Using UPET with PET-MAD-S 1.6, we calculated the mean nearest-neighbour distance and surface energy of 9 films with (100) faces. The table summarizes the values.

| crystal | crystal structure | film | mean nearest-neighbour distance (Å) | surface energy (J/m²) |
|---|---|---|---|---|
| FeNiB2(100) | Pmn2_1 | 9.2 Å | 1.92 | 3.08 |
| RhGe(100) | Pnma | 11.3 Å | 2.44 | 2.03 |
| HfTi3(100) | Imm2 | 4.5 Å | 2.74 | 2.02 |
| PdIrGe(100) | P4/nmm | 5.8 Å | 2.42 | 1.63 |
| LaAl4(100) | I4/mmm | 4.3 Å | 2.74 | 1.06 |
| AuSn2Pb2(100) | Aea2 | 13.9 Å | 2.84 | 0.45 |
| Cd3Se2S(100) | Imm2 | 8.6 Å | 2.53 | 0.38 |
| Mg2Zn3Te5(100) | Imm2 | 6.6 Å | 2.63 | 0.38 |
| Ga2SeS2(100) | Imm2 | 3.7 Å | 2.22 | 0.36 |

No consistent pattern links the surface energy to the mean nearest-neighbour distance here.